Volume per atom, formation energy and density for a set of crystals that contain oxygen

This table gives calculated values of the volume per atom, formation energy and density for 7 crystals that contain oxygen. The calculations used SevenNet-0 as implemented in SevenNet.

| crystal | structure | volume per atom (Å³) | formation energy (eV/atom) | density (g/cm³) |
|---|---|---|---|---|
| KMg4AsO3 | P-6m2 | 19.287 | -1.688 | 2.48 |
| KMg3ZnAsO3 | Amm2 | 18.621 | -1.533 | 2.98 |
| Sc2CO | P-6m2 | 14.511 | -1.769 | 3.37 |
| KEuHfNbO6 | P4/nmm | 13.816 | -2.915 | 6.71 |
| Y3Si5N9O | Pbcm | 12.150 | -1.592 | 4.17 |
| Zr2Hf2SiGe3O16 | P-4m2 | 11.822 | -2.718 | 6.09 |
| ZrTiO4 | P2_1 | 11.096 | -3.170 | 5.07 |

Among these crystals, the formation energy is highest for KMg3ZnAsO3 and lowest for ZrTiO4, at -1.533 eV/atom and -3.170 eV/atom respectively. The formation energy and the density broadly move in opposite directions: where the formation energy is higher, the density is mostly lower. KMg3ZnAsO3 and KMg4AsO3 go against this tendency. The formation energy of KMg3ZnAsO3 is higher (-1.533 eV/atom against -1.688 eV/atom), while its density is higher: 2.98 g/cm³ against 2.48 g/cm³.